Maximum atomic spin moment and formation energy of crystals that contain potassium from calculation

We calculate the maximum atomic spin moment and formation energy of 11 crystals that contain potassium with PBE, using VASP, and collect the results in the table below.

```
crystal     structure  max. spin moment of an atom (μB)  formation energy (eV/atom)
KGa2Ni4        I4/mcm                              0.00                      −0.078
K4Ni6AuSi2       R-3m                              0.00                       0.126
K4Ni7Si2         R-3m                              0.15                       0.250
K2IrMoO6       P4/mmm                              0.39                      −1.527
K5NiAs2      P6_3/mmc                              0.63                      −0.291
RbKFe4As4        Cmmm                              0.95                      −0.285
K5BaCrAs4          Cc                              1.40                      −0.484
K3Mo2Cl9     P6_3/mmc                              1.61                      −1.401
KMn4Sn2        I4/mcm                              2.25                       0.206
KCr4Sb12         Im-3                              2.74                      −0.021
K3MnPb4          Pmmn                              3.97                       0.008
```

K4Ni7Si2 has the highest formation energy in the table, 0.250 eV/atom, and K2IrMoO6 has the lowest, −1.527 eV/atom. Knowing the maximum atomic spin moment of a crystal here tells you little about its formation energy.